# Computed net spin moment per atom, surface energy and density of states near the Fermi level of films that contain iron

The table below lists the net spin moment per atom, surface energy and density of states near the Fermi level of 11 films that contain iron. All values were calculated with PBEsol in VASP 6.6.1.

```
crystal        crystal structure    film  net moment per atom (μB)  surface energy (J/m²)  DOS within 0.2 eV of the Fermi level (states/eV per atom)
TiVFe2(110)               P4/mmm   6.1 Å                     0.000                  2.662                                                        0.9
HfFe2W(110)               P4/mmm   6.4 Å                     0.103                  2.406                                                        0.8
FeNi2Pd(100)              I4/mmm   3.6 Å                     1.198                  2.319                                                        1.2
Al5FeCu4(010)               C2/m   8.0 Å                     0.155                  1.624                                                        0.5
Fe4Co(001)                I4/mmm   7.0 Å                     2.499                  3.027                                                        1.2
FeCo(11-20)              WC type   7.3 Å                     2.237                  2.625                                                        1.0
Fe3W(111)             Cu3Au type   6.2 Å                     0.779                  3.122                                                        1.3
Fe5Ni2(100)                 C2/m  12.2 Å                     1.965                  2.660                                                        1.1
LiFeAs(100)               P4/nmm   7.5 Å                     0.435                  1.411                                                        0.6
KMnFeAs2(110)               Cmme   7.3 Å                     0.735                  1.044                                                        0.7
GaFe3(110)                 Fm-3m   6.0 Å                     1.744                  2.269                                                        0.9
```

Of the crystals listed, Fe3W(111) has the highest density of states near the Fermi level, at 1.3 states/eV per atom, and Al5FeCu4(010) has the lowest density of states near the Fermi level, at 0.5 states/eV per atom. Broadly, the density of states near the Fermi level follows the surface energy: a higher surface energy mostly goes with a higher density of states near the Fermi level. Compare TiVFe2(110) with FeNi2Pd(100): the surface energy of TiVFe2(110) is higher (2.662 J/m² against 2.319 J/m²), while its density of states near the Fermi level is lower (0.9 states/eV per atom against 1.2 states/eV per atom). This runs against the tendency. The same departure from the tendency also appears for Al5FeCu4(010) and KMnFeAs2(110): the surface energy of Al5FeCu4(010) is higher (1.624 J/m² versus 1.044 J/m²), but its density of states near the Fermi level is lower, at 0.5 states/eV per atom compared with 0.7 states/eV per atom.